**Data for crystals that contain palladium: calculated volume per atom and formation energy**

We calculated the volume per atom and formation energy of 14 crystals that contain palladium with PBEsol. The calculations were run in VASP, and the results are collected in the table below. The mean atomic mass is not a result of the calculations. It follows directly from the chemical formula.

| crystal | structure | mean atomic mass (u) | volume per atom (Å³) | formation energy (eV/atom) |
|---|---|---|---|---|
| Pd4Si3Ge | Cmc2_1 | 72.82 | 14.9 | -0.591 |
| NiPd3Ru2Si3 | Pm | 73.82 | 13.2 | -0.544 |
| PdSe | wurtzite | 92.70 | 21.3 | -0.081 |
| Pd2Pb3 | P-3m1 | 166.89 | 23.1 | -0.145 |
| In2AuPd | P3m1 | 133.26 | 19.7 | -0.102 |
| Ag2PdH4 | I4/mmm | 46.60 | 10.1 | 0.125 |
| Co2PdRu2Si10 | R3m | 47.15 | 14.0 | -0.431 |
| La2Ga4NiPd | Amm2 | 90.23 | 19.9 | -0.711 |
| NiCuPdSb | Pmmm | 87.60 | 14.2 | -0.164 |
| Ag2Pd | C2/m | 107.39 | 15.8 | -0.049 |
| La2ZnPd2Sn | Pc | 112.46 | 22.8 | -0.718 |
| Cu2PdSn | Pmn2_1 | 88.06 | 14.5 | -0.232 |
| NiPdIr2Si3Ge | Pm | 88.30 | 14.1 | -0.591 |
| Ca2PdCl2O2 | I4/mmm | 41.35 | 16.7 | -1.952 |

Among these crystals the volume per atom is largest for Pd2Pb3 and smallest for Ag2PdH4, with values of 23.1 Å³ and 10.1 Å³. As a rule, crystals with a larger volume per atom also have a higher mean atomic mass, though the tendency is not strict. Ca2PdCl2O2 and NiPdIr2Si3Ge show an exception. The volume per atom is larger for Ca2PdCl2O2 (16.7 Å³, against 14.1 Å³ for NiPdIr2Si3Ge), yet the mean atomic mass of Ca2PdCl2O2 is lower: 41.35 u against 88.30 u. A similar volume per atom does not guarantee a similar mean atomic mass. For Pd2Pb3 and La2ZnPd2Sn the volume per atom is 23.1 Å³ and 22.8 Å³, while the mean atomic mass is 166.89 u and 112.46 u. Averaged over the 4 crystals that contain silicon, the volume per atom is 14.1 Å³, compared with 17.8 Å³ for the rest.